Films with (11-20) faces that contain sulfur: mean nearest-neighbour distance, band gap and surface energy

The table below lists the mean nearest-neighbour distance, band gap and surface energy of 12 films with (11-20) faces that contain sulfur, all calculated with PBEsol in GPAW.

| crystal | crystal structure | film | mean nearest-neighbour distance (Å) | band gap (eV) | surface energy (J/m²) |
|---|---|---|---|---|---|
| Pb2SeS(11-20) | R-3m | 6.4 Å | 2.889 | 0.00 | 0.61 |
| Pb2TeS(11-20) | P3m1 | 6.5 Å | 2.766 | 0.46 | 0.46 |
| CsLiS(11-20) | P6_3/mmc | 4.3 Å | 2.592 | 2.02 | 0.31 |
| AlTlSeS(11-20) | R3m | 7.3 Å | 2.519 | 1.09 | 0.22 |
| Ge2SnSe2S(11-20) | P3m1 | 5.9 Å | 2.480 | 0.43 | 0.43 |
| Zn4Te2SeS(11-20) | P3m1 | 8.2 Å | 2.415 | 1.98 | 0.25 |
| S(11-20) | Pm-3m | 5.3 Å | 2.413 | 0.00 | 0.24 |
| ZnCdSeS(11-20) | P3m1 | 6.1 Å | 2.356 | 2.10 | 0.40 |
| Zn3TeSeS(11-20) | P3m1 | 4.0 Å | 2.344 | 2.56 | 0.28 |
| Li2S(11-20) | P6_3/mmc | 9.7 Å | 2.311 | 3.15 | 0.51 |
| CdCuS2(11-20) | P3m1 | 3.8 Å | 2.223 | 0.00 | 0.37 |
| YNbSN2(11-20) | P-6m2 | 5.5 Å | 2.101 | 1.08 | 1.03 |

In this table, mean nearest-neighbour distance and band gap show no clear relation to each other. Take Zn4Te2SeS(11-20) and S(11-20). Their mean nearest-neighbour distances almost coincide at 2.415 Å and 2.413 Å, but their band gaps, 1.98 eV and 0.00 eV, are clearly apart.